Here we look at 14 crystals of 5 elements. Their mean nearest-neighbour distance and maximum zone-centre phonon frequency without LO shift were calculated with PET-OMat-S in UPET and are given in the table.

| crystal | structure | mean nearest-neighbour distance (Å) | max. phonon at Γ, no LO shift (cm⁻¹) |
|---|---|---|---|
| HfTiNbWN4 | P2/m | 2.19 | 589 |
| SrCaTaAlO6 | F-43m | 2.09 | 860 |
| ZnAg2HgAs2S6 | P1 | 2.36 | 359 |
| In2B2SbAs2P | Pmm2 | 2.29 | 538 |
| CaCdCu4Sn2S8 | P-42m | 2.39 | 340 |
| CaCu2SnSe3S | Cm | 2.45 | 307 |
| CdCuAgSnSe4 | I-4 | 2.52 | 209 |
| KYTaBiO6 | P4mm | 2.17 | 756 |
| TaRuGePbO6 | F-43m | 2.16 | 787 |
| SrZrVPbO6 | F-43m | 2.15 | 801 |
| CoNiPdIrSi8 | R3m | 2.37 | 377 |
| Al5In3Bi2Sb4P2 | Cm | 2.61 | 334 |
| Mg2MnNi4RhC2 | I4/mmm | 2.08 | 777 |
| ScGeSnSb3Te8 | Pm | 2.92 | 211 |

On the whole, the maximum zone-centre phonon frequency without LO shift goes down as the mean nearest-neighbour distance goes up: where the mean nearest-neighbour distance is larger, the maximum zone-centre phonon frequency without LO shift tends to be lower. The tendency does not hold everywhere. Compare SrZrVPbO6 and Mg2MnNi4RhC2: the mean nearest-neighbour distance is 2.15 Å for SrZrVPbO6 and 2.08 Å for Mg2MnNi4RhC2, while the maximum zone-centre phonon frequency without LO shift is 801 cm⁻¹ for SrZrVPbO6 and 777 cm⁻¹ for Mg2MnNi4RhC2, so the maximum zone-centre phonon frequency without LO shift of SrZrVPbO6 is higher.